# Crystals of space group R32: volume per atom, Poisson's ratio, Debye temperature and longitudinal speed of sound

The table lists volume per atom, Poisson's ratio, Debye temperature and longitudinal speed of sound for 7 crystals of space group R32. All values were calculated with r2SCAN in the unnamed code.

```
crystal	volume per atom (Å³)	Poisson's ratio	elastic Debye temperature (K)	longitudinal speed of sound (km/s)
W5Mo3	16.05	0.31	375.4	5.5
ZnSnO3	11.37	0.35	446.6	6.2
ScInO3	12.24	0.32	529.4	7.1
Ta2WN3	10.56	0.26	566.3	6.6
ScGaO3	10.67	0.31	638.1	8.1
TaMo2N3	10.32	0.27	641.1	7.5
ScAlO3	10.06	0.28	817.9	9.6
```

W5Mo3 and ScAlO3 mark the two ends of the volume per atom range. The value is 16.05 Å³ for W5Mo3 and 10.06 Å³ for ScAlO3. A higher Debye temperature tends to go with a smaller volume per atom. This is a tendency, not a strict rule. Compare ScInO3 with ZnSnO3. The Debye temperature is 529.4 K for ScInO3 and 446.6 K for ZnSnO3. The volume per atom is 12.24 Å³ for ScInO3 and 11.37 Å³ for ZnSnO3, so ScInO3 has the larger volume per atom despite its higher Debye temperature. The volume per atom grows at each step down the group in the series ScAlO3 10.06 Å³, ScGaO3 10.67 Å³, ScInO3 12.24 Å³.